## A table of crystals that contain antimony with their mean nearest-neighbour distance and formation energy

Here are 10 crystals that contain antimony together with their mean nearest-neighbour distance and formation energy. These values are calculated, not measured: the method is PET-OMat-S, and the program is UPET 0.3.1.

```
crystal     structure  mean nearest-neighbour distance (Å)  formation energy (eV/atom)
SnSb           P4/mmm                                3.076                       0.041
AuSn8Sb          C222                                2.965                       0.008
MgSiSb2         I-42d                                2.670                      -0.018
InAlSb2          Ima2                                2.744                      -0.115
AlGa5Sb6         C222                                2.692                      -0.141
GaIn2SbAsP         Pc                                2.574                      -0.152
In8SbP7            Cm                                2.592                      -0.195
Sc6BiSb         P-6m2                                3.173                      -0.399
KMgSb          P6_3mc                                3.078                      -0.408
Sc2Sb          P4/nmm                                2.971                      -0.774
```

The highest formation energy in the table belongs to SnSb (0.041 eV/atom). The lowest belongs to Sc2Sb (-0.774 eV/atom). Comparing formation energy with mean nearest-neighbour distance, we find no clear relation between the two in this table.